**Crystals of space group R3m: minimum direct gaps**

Calculations with rev-vdW-DF2, performed in VASP, provide the minimum direct gaps of the 10 crystals of space group R3m tabulated below. Structural relaxation had been performed separately, with PBE, before the values reported here were computed. The mean atomic mass is obtained from the formula of each compound and is therefore not an outcome of the calculations.

\begin{tabular}{lrr}
\hline
crystal & minimum direct gap (eV) & mean atomic mass (u) \\
\hline
SiC & 3.0 & 20.05 \\
Al5As4P & 1.9 & 46.56 \\
RbK3SeO4 & 1.6 & 38.41 \\
TaGaC2 & 1.6 & 68.67 \\
RbK3SeS4 & 1.4 & 45.55 \\
Zn2SeS & 1.2 & 60.45 \\
CdPbSeS & 1.1 & 107.66 \\
RbK3Te4Se & 0.9 & 88.01 \\
Ge2SnN4 & 0.8 & 45.71 \\
Hg2Pb2SeS3 & 0.7 & 123.84 \\
\hline
\end{tabular}

The crystals SiC and Hg2Pb2SeS3 mark the two ends of the range in minimum direct gap, with 3.0 eV and 0.7 eV, respectively. As a rule, though not without exceptions, a higher mean atomic mass is accompanied by a smaller minimum direct gap. A counterexample is provided by TaGaC2 and Ge2SnN4. The former has the higher mean atomic mass, 68.67 u as opposed to 45.71 u, but the larger minimum direct gap, 1.6 eV as opposed to 0.8 eV.